**Comparing defect formation energy and maximum gap near the Fermi level across point defects in crystals that contain indium**

The table lists 10 point defects in crystals that contain indium together with their defect formation energy and maximum gap near the Fermi level. All values were calculated with r2SCAN in VASP.

```
crystal     crystal structure                                               defect  defect formation energy (eV)  max. gap near the Fermi level (eV)
ScAlGaInO6                 R3                  Al-on-In antisite, cell of 40 atoms                         −3.27                                 4.1
Al4InN5                  R-3m           Al vacancy (site 2 of 2), cell of 39 atoms                          8.37                                 3.0
GaInS2                      –                  Ga vacancy, sheet, cell of 35 atoms                          2.84                                 1.7
In2Se3                   P6_1           Se vacancy (site 3 of 3), cell of 29 atoms                          0.35                                 1.5
In2CdSe4                P-42m                         Se vacancy, cell of 27 atoms                          2.35                                 1.5
Ga2InP3                P6_3mc    In-on-Ga antisite (site 2 of 2), cell of 36 atoms                          0.27                                 1.3
AlIn7N8                    Cm            N vacancy (site 1 of 6), cell of 31 atoms                          2.31                                 1.2
MgIn4HgS8               F-43m  S vacancy (next to 3 In and 1 Mg), cell of 27 atoms                          3.11                                 1.1
Hf2InPt2Sb              I-42d                         In vacancy, cell of 23 atoms                          3.95                                 0.6
AlGaIn2As4                R3m    Al-on-In antisite (site 1 of 2), cell of 32 atoms                         −0.55                                 0.5
```

For the maximum gap near the Fermi level, the two ends of the range are the Al-on-In antisite in ScAlGaInO6 and the Al-on-In antisite in AlGaIn2As4. The Al-on-In antisite in ScAlGaInO6 sits at the top with 4.1 eV, and the Al-on-In antisite in AlGaIn2As4 sits at the bottom with 0.5 eV. We find no clear trend connecting maximum gap near the Fermi level and defect formation energy for these crystals. All defects here carry no charge, and their energies refer to atoms exchanged with the pure elements.